## Platinum-doped crystals: density of states near the Fermi level, change in volume per atom, substitution energy and distance to the site's neighbours

The following table collects density of states near the Fermi level, change in volume per atom, substitution energy and distance to the site's neighbours for 17 platinum-doped crystals. These are calculated values, obtained with HSE06 using the unnamed code.

| crystal | crystal structure | defect | DOS within 0.4 eV of the Fermi level (states/eV per atom) | change in volume (%) | substitution energy (eV) | mean distance to neighbours (Å) |
|---|---|---|---|---|---|---|
| Al6CoRh2Ru3 | Cmmm | Pt-doped, cell of 48 atoms | 0.26 | 0.77 | −2.13 | 2.631 |
| V3Co | Pm-3n | Pt-doped, cell of 32 atoms | 0.63 | 1.56 | −1.68 | 2.629 |
| TiCo2 | cubic Laves | Pt-doped, cell of 24 atoms | 0.89 | 2.79 | −1.44 | 2.443 |
| Ti2Pd | I4/mmm | Pt-doped, cell of 27 atoms | 0.50 | −0.10 | −0.91 | 2.728 |
| IrSn2 | fluorite | Pt-doped, cell of 24 atoms | 0.33 | 0.45 | −0.69 | 2.784 |
| Ni2Si3 | P6_3/mmc | Pt-doped, cell of 30 atoms | 0.21 | 2.01 | −0.43 | 2.472 |
| CuAu | P4/mmm | Pt-doped, cell of 32 atoms | 0.21 | −0.51 | −0.40 | 2.731 |
| Ir5Sn7 | I4mm | Pt-doped, cell of 36 atoms | 0.23 | 0.37 | −0.34 | 2.794 |
| Ni2Ge | P6_3/mmc | Pt-doped, cell of 36 atoms | 0.39 | 1.39 | −0.19 | 2.655 |
| In3Pd2 | P-3m1 | Pt-doped, cell of 30 atoms | 0.23 | 0.01 | −0.02 | 2.897 |
| Ti5Ni4P4 | I4/m | Pt-doped, cell of 26 atoms | 0.45 | 1.95 | 0.08 | 2.621 |
| VIr3 | Cu3Au type | Pt-doped, cell of 32 atoms | 0.37 | 0.22 | 0.19 | 2.700 |
| InPd3 | I4/mmm | Pt-doped, cell of 32 atoms | 0.29 | 0.06 | 0.25 | 2.834 |
| TiSi | Pnma | Pt-doped, cell of 32 atoms | 0.36 | 1.56 | 0.40 | 2.603 |
| AlRh | CsCl type | Pt-doped, cell of 32 atoms | 0.25 | 0.58 | 0.82 | 2.611 |
| MoP2 | Cmc2_1 | Pt-doped, cell of 36 atoms | 0.15 | 0.88 | 2.33 | 2.542 |
| NbN | WC type | Pt-doped, cell of 36 atoms | 0.09 | 0.45 | 5.26 | 2.394 |

Among the crystals in the table, Pt-doped TiCo2 has the largest change in volume per atom (2.79 %), and Pt-doped CuAu has the smallest change in volume per atom (−0.51 %). Crystals with a larger distance to the site's neighbours tend to have a smaller change in volume per atom.

An exception is Pt-doped V3Co. Its distance to the site's neighbours (2.629 Å) is larger than that of Pt-doped NbN (2.394 Å), while its change in volume per atom (1.56 %) is larger than that of Pt-doped NbN (0.45 %). A similar distance to the site's neighbours does not mean a similar change in volume per atom. Pt-doped Ti5Ni4P4 (2.621 Å) and Pt-doped AlRh (2.611 Å) show this, with changes in volume per atom of 1.95 % and 0.58 %. The mean change in volume per atom is 1.78 % for the 3 crystals that contain nickel, and 0.65 % for those that do not. The defects are neutral, and their energies refer to atoms exchanged with the pure elements.